### Calculated maximum atomic spin moment and maximum gap near the Fermi level of hafnium-doped crystals that contain oxygen

The calculations used PBE as implemented in SIESTA 5.4.2. They were carried out for 6 hafnium-doped crystals that contain oxygen. The table gives the resulting maximum atomic spin moment and maximum gap near the Fermi level. Each crystal structure was first relaxed with PBEsol. The present values were calculated afterwards.

```
crystal    crystal structure                      defect  max. spin moment of an atom (μB)  max. gap near the Fermi level (eV)
Li2NbAsO6                 R3  Hf-doped, cell of 40 atoms                              0.10                                 2.8
LiNbO3                   R3c  Hf-doped, cell of 40 atoms                              0.12                                 3.4
NaLiTa2O6                 R3  Hf-doped, cell of 40 atoms                              0.12                                 3.1
Li5TaO5                 C2/m  Hf-doped, cell of 66 atoms                              0.15                                 3.8
LaYAl2O6                 R32  Hf-doped, cell of 40 atoms                              0.40                                 4.4
Y2AlGaO6                  R3  Hf-doped, cell of 40 atoms                              0.40                                 4.0
```

In most pairs of crystals, the one with the larger maximum atomic spin moment also has the larger maximum gap near the Fermi level.